### Crystals with the cubic perovskite structure: density of states near the Fermi level, lattice parameter a, band gap and density

The table below lists the density of states near the Fermi level, lattice parameter a, band gap and density of 15 crystals with the cubic perovskite structure, calculated with LDA in GPAW.

| crystal | DOS within 0.2 eV of the Fermi level (states/eV per atom) | a (Å) | band gap (eV) | density (g/cm³) |
|---|---|---|---|---|
| BaTaO3 | 0.22 | 4.04 | 0.0 | 9.2 |
| SrPbO3 | 0.12 | 4.18 | 0.0 | 7.8 |
| CaCuH3 | 0.04 | 3.53 | 0.0 | 4.0 |
| BaMoO3 | 0.35 | 3.98 | 0.0 | 7.4 |
| CaNiH3 | 0.17 | 3.44 | 0.0 | 4.1 |
| YAlRh3 | 0.89 | 4.42 | 0.0 | 8.2 |
| YGaRh3 | 0.96 | 4.48 | 0.0 | 8.6 |
| CsHfF3 | 0.75 | 4.31 | 0.0 | 7.6 |
| CaPdH3 | 0.14 | 3.64 | 0.0 | 5.1 |
| NaMoS3 | 0.55 | 4.65 | 0.0 | 3.6 |
| CaTaO3 | 0.22 | 3.94 | 0.0 | 7.3 |
| AgWO3 | 0.21 | 3.85 | 0.0 | 9.9 |
| TaClF3 | 0.33 | 3.98 | 0.0 | 7.2 |
| BaGeO3 | 0.16 | 3.88 | 0.0 | 7.3 |
| CsTiF3 | 0.63 | 4.19 | 0.0 | 5.4 |

As a rule, though not without exceptions, a larger lattice parameter a is accompanied by a higher density of states near the Fermi level. Against this tendency, SrPbO3 has a larger lattice parameter a than CaTaO3 (4.18 Å and 3.94 Å) but a lower density of states near the Fermi level (0.12 states/eV per atom and 0.22 states/eV per atom).